Calculated effective electron mass and volume per atom of crystals that contain indium

The following table gathers 9 crystals that contain indium. For each of them, the effective electron mass and volume per atom were obtained by calculation with PBEsol in Quantum ESPRESSO 7.5.

| crystal | electron mass (mₑ) | volume per atom (Å³) |
|---|---|---|
| Al2In3As5 (Imm2) | 0.032 | 25.884 |
| In2S3 (Cc) | 0.193 | 25.329 |
| Ga2InAsP2 (P3m1) | 0.057 | 22.669 |
| Al2GaInP4 (R3m) | 0.353 | 21.498 |
| AlInO3 (Cc) | 0.385 | 14.937 |
| YGaIn2N4 (Pm) | 0.119 | 14.824 |
| GaIn3Cu4O8 (P-3m1) | 0.497 | 12.889 |
| CaAlInO4 (R3m) | 0.323 | 12.495 |
| NbVIn2O8 (P2) | 2.182 | 11.470 |

The effective electron mass spans a range from 0.032 mₑ for Al2In3As5 up to 2.182 mₑ for NbVIn2O8. A larger effective electron mass mostly goes together with a smaller volume per atom in this table, although some crystals depart from this. One departure from the rule is found in Al2GaInP4, whose effective electron mass of 0.353 mₑ is larger than the 0.119 mₑ of YGaIn2N4, while its volume per atom of 21.498 Å³ is larger than the 14.824 Å³ of YGaIn2N4. Taking the 4 crystals that contain oxygen on their own, we find a mean effective electron mass of 0.847 mₑ. For the remaining crystals the mean is 0.151 mₑ.

Calculations of this kind do not show whether all of these crystals can be made, and some of them exist only on paper.